For 6 crystals of two elements we calculated the minimum direct gaps with LDA in Quantum ESPRESSO, and the table collects those values. We took the structures as relaxed with r2SCAN+D3(BJ) and then ran the calculations on them. Keep in mind that the mean atomic mass comes from the formula, not from the calculations.

| crystal | structure | minimum direct gap (eV) | mean atomic mass (u) |
|---|---|---|---|
| HgI | I4/mmm | 1.774 | 164 |
| PbI2 | P6_3mc | 2.077 | 154 |
| SiI4 | P-43m | 1.724 | 107 |
| PI3 | R-3 | 2.032 | 103 |
| RuSe2 | Pa-3 | 0.647 | 86 |
| SiH | P-3m1 | 2.073 | 15 |

- Among these crystals, PbI2 has the largest minimum direct gap, 2.077 eV, while RuSe2 has the smallest, 0.647 eV.
- If you try to match minimum direct gap against mean atomic mass, nothing systematic comes out here.
- If you look at PbI2 and SiH, the minimum direct gap is close, 2.077 eV versus 2.073 eV, but the mean atomic mass is 154 u versus 15 u, which is a clear difference.